Here are 11 point defects in crystals that contain carbon. The columns show maximum shift of a host atom and defect formation energy. These are calculated values. The method is SevenNet-l3i5, and the program is SevenNet.

| crystal | crystal structure | defect | max. shift of a host atom (Å) | defect formation energy (eV) |
|---|---|---|---|---|
| Zr6C5N | P-3m1 | Zr vacancy (site 1 of 3), cell of 35 atoms | 0.17 | 6.10 |
| ZrTa2C3 | P2/m | Ta vacancy (site 1 of 3), cell of 23 atoms | 0.16 | 5.06 |
| Ta3CN2 | Pmm2 | Ta vacancy (site 1 of 4), cell of 23 atoms | 0.24 | 3.59 |
| TaSiC2 | P3m1 | Ta interstitial, cell of 37 atoms | 0.31 | 3.59 |
| TaVC | P3m1 | V interstitial, cell of 28 atoms | 1.88 | 2.70 |
| ScTaC2 | R-3m | B interstitial, cell of 29 atoms | 0.40 | 1.68 |
| ZrAlWC | P-6m2 | C vacancy, cell of 31 atoms | 0.05 | 1.31 |
| TiC | zinc blende | C interstitial, cell of 55 atoms | 0.76 | 0.66 |
| Si3Ge2C | P3m1 | Ge vacancy (site 1 of 4), cell of 35 atoms | 0.47 | 0.30 |
| Hf4C3N | Pm-3m | N-on-C antisite, cell of 32 atoms | 0.02 | −1.72 |
| Si3C | Pm | O interstitial, cell of 25 atoms | 0.58 | −3.07 |

Among these crystals, the V interstitial in TaVC has the largest maximum shift of a host atom. The N-on-C antisite in Hf4C3N has the smallest one. In this set, the maximum shift of a host atom does not follow the defect formation energy in any clear way. Consider the crystals that contain zirconium. There are 3 of them. On average their maximum shift of a host atom is 0.13 Å, against 0.58 Å for the others. All defects here carry no charge. Atoms are exchanged with the pure elements.